Results for indium-doped crystals: gap between filled and empty levels, distance to the site's neighbours, change in volume per atom and substitution energy

For this sheet I ran r2SCAN calculations in VASP on 6 indium-doped crystals. The table gives the resulting gap between filled and empty levels, distance to the site's neighbours, change in volume per atom and substitution energy.

| crystal | crystal structure | defect | gap between filled and empty levels (eV) | mean distance to neighbours (Å) | change in volume (%) | substitution energy (eV) |
|---|---|---|---|---|---|---|
| SiGe3O8 | C2 | In-doped, cell of 24 atoms | 0.09 | 2.0369 | 4.6 | 3.502 |
| CaLiP | P-62m | In-doped, cell of 27 atoms | 0.86 | 3.1061 | 2.8 | 2.379 |
| Al5As4P | R3m | In-doped, cell of 30 atoms | 1.66 | 2.5996 | 1.4 | 0.619 |
| MgZn2CdS4 | P3m1 | In-doped, cell of 32 atoms | 0.00 | 2.5848 | 1.0 | 1.308 |
| ZrPdSn | half-Heusler | In-doped, cell of 24 atoms | 0.00 | 2.7740 | 0.2 | 0.938 |
| Rb2SnBr6 | Fm-3m | In-doped, cell of 36 atoms | 0.00 | 2.6805 | −0.5 | 0.778 |

In most cases, the crystal with the larger change in volume per atom also has the larger gap between filled and empty levels. Not every pair follows this. For In-doped SiGe3O8 the change in volume per atom is 4.6 % and for In-doped Al5As4P it is 1.4 %, so In-doped SiGe3O8 has the larger change in volume per atom, yet the gap between filled and empty levels of In-doped SiGe3O8, 0.09 eV, is smaller than that of In-doped Al5As4P, 1.66 eV. For these neutral defects, the energies assume that atoms are exchanged with the pure elements.